Using UPET 0.3.1 at the PET-MAD-S 1.6 level, we obtain the formation energy, lattice parameter c and mean nearest-neighbour distance for 11 crystals of space group I-42d that contain arsenic. The table below summarizes them. The mean atomic mass does not come from the calculations. It follows directly from the formula.

```
crystal  formation energy (eV/atom)   c (Å)  mean atomic mass (u)  mean nearest-neighbour distance (Å)
CuAsN2                        0.366   8.411                  41.6                                1.877
BeGeAs2                      -0.236  10.899                  57.9                                2.306
ZnSiAs2                      -0.280  10.966                  60.8                                2.391
MgSiAs2                      -0.410  10.679                  50.6                                2.427
CdSiAs2                      -0.199  10.962                  72.6                                2.438
ZnGeAs2                      -0.227  11.217                  72.0                                2.448
MgGeAs2                      -0.345  11.049                  61.7                                2.487
CdGeAs2                      -0.147  11.276                  83.7                                2.498
SiSnAs2                       0.124   8.489                  74.2                                2.501
ZnSnAs2                      -0.260  11.764                  83.5                                2.504
In2AsP                       -0.378  11.994                  83.9                                2.581
```

Crystals with a larger lattice parameter c mostly have a higher mean atomic mass as well. ZnSiAs2 and SiSnAs2 depart from the trend. With a lattice parameter c of 10.966 Å, ZnSiAs2 exceeds SiSnAs2 (8.489 Å), yet the mean atomic mass of ZnSiAs2, 60.8 u, is lower than that of SiSnAs2, 74.2 u. For CuAsN2 the lattice parameter c is 8.411 Å, for SiSnAs2 it is 8.489 Å, almost the same. The mean atomic mass, in contrast, differs clearly: 41.6 u and 74.2 u.